## Calculated change in volume per atom and distance to the site's neighbours of tungsten-doped crystals

In the table that follows, 7 tungsten-doped crystals are listed together with their change in volume per atom and distance to the site's neighbours, as calculated with MACE-MPA-0 in MACE 0.3.16.

```
crystal,crystal structure,defect,change in volume (%),mean distance to neighbours (Å)
ZrCo2Si2,I4/mmm,"W-doped, cell of 25 atoms",-2.748,2.939
TaTe4,P4/mcc,"W-doped, cell of 40 atoms",-0.435,2.848
Zr4MoC5,R-3m,"W-doped, cell of 30 atoms",-1.368,2.257
TiNb4N5,I4/mmm,"W-doped, cell of 50 atoms",-0.027,2.216
Ti3CrN4,Pm-3m,"W-doped, cell of 32 atoms",1.255,2.174
LiTaO3,R3c,"W-doped, cell of 40 atoms",0.267,2.013
LiIO3,P6_3,"W-doped, cell of 30 atoms",9.934,1.814
```

The values of the change in volume per atom extend from −2.748 %, obtained for W-doped ZrCo2Si2, up to 9.934 %, obtained for W-doped LiIO3. A tendency is seen for the distance to the site's neighbours to decrease as the change in volume per atom increases: crystals with a larger change in volume per atom mostly show a smaller distance to the site's neighbours. Comparison of W-doped TaTe4 with W-doped Zr4MoC5 shows a departure from this pattern. The change in volume per atom of W-doped TaTe4 is larger (−0.435 % compared with −1.368 %), whereas its distance to the site's neighbours is larger (2.848 Å compared with 2.257 Å).